For 8 crystals of space group I4mm, the table gives the maximum zone-centre phonon frequency without LO shift and formation energy calculated with SevenNet-0+D3(BJ) in SevenNet 0.13.0.

| crystal | max. phonon at Γ, no LO shift (cm⁻¹) | formation energy (eV/atom) |
|---|---|---|
| ZnSnO2 | 464 | −1.29 |
| Hg2ICl | 231 | −0.56 |
| YAlGaN3 | 735 | −0.99 |
| BaLaScO4 | 534 | −3.36 |
| YScAlN3 | 725 | −1.58 |
| LaScPbO4 | 549 | −2.87 |
| Ca4SbAsO | 318 | −1.77 |
| YAlInN3 | 632 | −0.86 |

Across the table, knowing the maximum zone-centre phonon frequency without LO shift of a crystal says little about its formation energy.